### Data brief on crystals that contain magnesium: mean nearest-neighbour distance, density and band gap

Below are the mean nearest-neighbour distance, density and band gap of 10 crystals that contain magnesium, each calculated with PBEsol using GPAW.

| crystal | structure | mean nearest-neighbour distance (Å) | density (g/cm³) | band gap (eV) |
|---|---|---|---|---|
| MgH2 | Pa-3 | 1.9533 | 1.606 | 2.46 |
| Mg5Zn3O8 | I4/mmm | 2.1108 | 4.864 | 1.98 |
| Sr2MgB2Se6 | C2/m | 2.2210 | 4.399 | 0.98 |
| MgHfS3 | P4mm | 2.4303 | 3.998 | 0.62 |
| MgAgSb | half-Heusler | 2.7990 | 6.245 | 0.00 |
| Mg3BiAs2P | P-6m2 | 2.5744 | 3.771 | 0.00 |
| NaMgGe | P4/nmm | 2.8935 | 2.844 | 0.00 |
| Mg2CdWTe6 | Imm2 | 2.6718 | 5.076 | 0.00 |
| MgAuSn | half-Heusler | 2.7784 | 8.548 | 0.00 |
| Mg6GaCu | Amm2 | 2.9421 | 2.994 | 0.00 |

Of all entries, Mg6GaCu shows the largest mean nearest-neighbour distance, 2.9421 Å. At the other end is MgH2, with 1.9533 Å. On the whole, a larger band gap mostly comes with a smaller mean nearest-neighbour distance here. As is usual for PBEsol, the calculated band gaps are likely smaller than measured values.